### Values of density, volume per atom and net spin moment per atom in crystals that contain molybdenum

The density, volume per atom and net spin moment per atom in this table rest on calculations with r2SCAN in the unnamed code and cover 6 crystals that contain molybdenum. The formula gives the mean atomic mass directly. It is not an outcome of the calculations.

| crystal | mean atomic mass (u) | density (g/cm³) | volume per atom (Å³) | net moment per atom (μB) |
|---|---|---|---|---|
| Ta3MoO8 (Cm) | 64 | 8.1 | 13.2 | 0.179 |
| La2MoO2 (I4/mmm) | 81 | 5.9 | 22.9 | 0.817 |
| Ta2VMoO8 (Cm) | 53 | 6.8 | 13.1 | 0.250 |
| MnCoNi4Pt2Mo8 (I4/mmm) | 94 | 11.6 | 13.5 | 0.115 |
| K2IrMoO6 (P4/mmm) | 46 | 6.4 | 12.0 | 0.100 |
| MoSnO4 (Cmmm) | 46 | 6.5 | 11.8 | 0.333 |

The table places La2MoO2 at the top in volume per atom with 22.9 Å³ and MoSnO4 at the bottom with 11.8 Å³. As a rule, the mean atomic mass is higher where the volume per atom is larger, with some exceptions. One exception involves La2MoO2 and MnCoNi4Pt2Mo8. The volume per atom of La2MoO2 (22.9 Å³) exceeds that of MnCoNi4Pt2Mo8 (13.5 Å³), while its mean atomic mass (81 u) is lower than that of MnCoNi4Pt2Mo8 (94 u).